# A comparison of distance to the site's neighbours and change in volume per atom across point defects in crystals that contain oxygen

For this report I calculated the distance to the site's neighbours and change in volume per atom of 7 point defects in crystals that contain oxygen, using MACE-MPA-0+D3(BJ) in MACE 0.3.16, and the results are gathered in the table below.

| crystal | crystal structure | defect | mean distance to neighbours (Å) | change in volume (%) |
|---|---|---|---|---|
| SiO2 | P6_322 | B-doped, cell of 36 atoms | 1.4645 | −3.78 |
| Al2GaInO6 | R3 | Si-doped, cell of 40 atoms | 1.8357 | −1.01 |
| GeO2 | I4_1/amd | N-doped, cell of 30 atoms | 1.8465 | 0.67 |
| MgZn3O4 | Pm | 6.25% N | 1.9415 | −0.04 |
| GeSnO4 | Cmmm | H-doped, cell of 24 atoms | 1.9815 | 0.91 |
| MgZnO2 | R3m | Ag-doped, cell of 32 atoms | 2.2040 | 1.66 |
| HfSnO4 | Cmmm | Bi-doped, +1.6% biaxial strain in the (100) plane, cell of 24 atoms | 2.2386 | 1.57 |

On the whole, crystals with a larger change in volume per atom also have a larger distance to the site's neighbours, although the pattern is not perfect. N-doped GeO2 goes against this. Its change in volume per atom is larger than that of MgZn3O4 with 6.25% N (0.67 % against −0.04 %), yet its distance to the site's neighbours is smaller (1.8465 Å against 1.9415 Å).